Defect formation energy and maximum shift of a host atom across point defects in crystals that contain nitrogen

What follows is a table of 13 point defects in crystals that contain nitrogen. The defect formation energy and maximum shift of a host atom in it were calculated at the PET-OMat-S+D3(BJ) level with UPET 0.3.1.

```
crystal     crystal structure                                              defect  defect formation energy (eV)  max. shift of a host atom (Å)
YSc2InN4                I-4m2                 Sc-on-In antisite, cell of 32 atoms                          −4.5                           0.07
Ge3N4                  P6_3/m                    H interstitial, cell of 29 atoms                           0.5                           0.27
AlIn7N8                 P-42m                    H interstitial, cell of 33 atoms                           0.5                           0.20
Si3Ge3N8                   Pm   Ge-on-Si antisite (site 1 of 3), cell of 28 atoms                           2.4                           0.09
Sc6GaIn2N9              P-31m           N vacancy (site 1 of 3), cell of 35 atoms                           2.5                           0.23
AlGa2P2N                 Imm2                         N vacancy, cell of 29 atoms                           2.6                           0.32
LaY3N4                   Cmmm  N vacancy (next to 1 La and 5 Y), cell of 31 atoms                           3.3                           0.12
YScAlN3                  P3m1  N vacancy (next to 3 Al and 3 Y), cell of 23 atoms                           3.7                           0.10
Ti2BrN2Cl                 R3m                  N-on-Cl antisite, cell of 24 atoms                           4.9                           0.15
GaN               zinc blende                    N interstitial, cell of 33 atoms                           5.5                           0.64
Ga5In3N8                 P3m1          Ga vacancy (site 1 of 5), cell of 47 atoms                           6.9                           0.35
Mg2SiSnN4                 I-4                   Sn interstitial, cell of 33 atoms                           7.5                           1.67
Si3N4                    P31c          Si vacancy (site 1 of 2), cell of 27 atoms                          10.2                           1.07
```

- On the whole, defect formation energy and maximum shift of a host atom rise together here. Where the defect formation energy is higher, the maximum shift of a host atom is usually larger as well.
- The N vacancy in YScAlN3 and the H interstitial in Ge3N4 go against the trend. The defect formation energy is higher for the N vacancy in YScAlN3 (3.7 eV versus 0.5 eV), but the maximum shift of a host atom of the N vacancy in YScAlN3 (0.10 Å) is smaller than that of the H interstitial in Ge3N4 (0.27 Å).
- The highest defect formation energy in the table belongs to the Si vacancy in Si3N4 (10.2 eV). The lowest belongs to the Sc-on-In antisite in YSc2InN4 (−4.5 eV).
- If you take the 3 entries that contain silicon, their defect formation energy averages 6.7 eV. For the others the average is 2.6 eV.

For clarity: the defects carry no charge, and the energies assume atoms are exchanged with the pure elements.